Density, Poisson's ratio and bulk modulus for a set of crystals of four elements

This entry covers 6 crystals of four elements. Their density, Poisson's ratio and bulk modulus were calculated with rVV10, using the unnamed plane-wave code.

| crystal | density (g/cm³) | Poisson's ratio | bulk modulus (GPa) |
|---|---|---|---|
| Al4TeSeS2 (P3m1) | 3.1 | 0.27 | 31.9 |
| AlGa2InO6 (Cm) | 5.4 | 0.26 | 80.1 |
| Hg3Sb2S2Cl8 (C2/m) | 4.9 | 0.34 | 27.7 |
| ZrTiSe5S (Pm) | 5.1 | 0.27 | 37.0 |
| ReMoSeS3 (Pm) | 6.7 | 0.26 | 49.6 |
| TaNbMo2S8 (Pm) | 5.2 | 0.25 | 55.3 |

Where the density is higher, the bulk modulus is mostly higher too. Hg3Sb2S2Cl8 and Al4TeSeS2 do not fit the tendency. The density is 4.9 g/cm³ for Hg3Sb2S2Cl8 and 3.1 g/cm³ for Al4TeSeS2. The bulk modulus is 27.7 GPa for Hg3Sb2S2Cl8 and 31.9 GPa for Al4TeSeS2, so the bulk modulus of Hg3Sb2S2Cl8 is lower.